## Calculated electron affinity, band gap and ionisation energy for films that contain gallium

Listed below are 10 films that contain gallium together with their electron affinity, band gap and ionisation energy, each obtained from a PBEsol+D3(BJ) calculation in VASP. Note on method: the structures were relaxed with PBEsol ahead of, and independently of, the calculations reported here.

| crystal | crystal structure | film | electron affinity (eV) | band gap (eV) | ionisation energy (eV) |
|---|---|---|---|---|---|
| Al2Ga2In2Sb3As3(10-10) | – | 7 Å, Sb at the surface | 3.9 | 0.1 | 4.06 |
| GaBSb2(11-20) | R3m | 8.0 Å | 4.4 | 0.3 | 4.67 |
| AlGaAsN(11-20) | P3m1 | 10.6 Å | 4.2 | 0.3 | 4.48 |
| GaInBiAs(11-20) | R3m | 11.0 Å | 4.1 | 0.3 | 4.40 |
| AlGaInP3(11-20) | P3m1 | 5.9 Å | 5.0 | 0.5 | 5.46 |
| AlGaInAs3(10-10) | – | 7 Å, As at the surface | 4.0 | 0.9 | 4.93 |
| GaAs(110) | zinc blende | 8.0 Å | 4.0 | 0.9 | 4.97 |
| AlGa3In2As6(10-10) | P31m | 12.3 Å | 4.0 | 1.0 | 4.98 |
| GaAlAs2(010) | Pmc2_1 | 20.8 Å | 4.0 | 1.1 | 5.08 |
| Ga2O3(100) | C2/m | 17.9 Å | 4.9 | 2.2 | 7.07 |

There is a general tendency for the band gap to be larger where the ionisation energy is higher, although the pattern is not strict. AlGaInP3(11-20) and AlGa3In2As6(10-10) illustrate an exception: the ionisation energy of AlGaInP3(11-20) (5.46 eV) is higher than that of AlGa3In2As6(10-10) (4.98 eV), but the band gap of AlGaInP3(11-20) (0.5 eV) is smaller than that of AlGa3In2As6(10-10) (1.0 eV). The 7 crystals that contain arsenic have a mean ionisation energy of 4.70 eV, against 5.73 eV for the rest.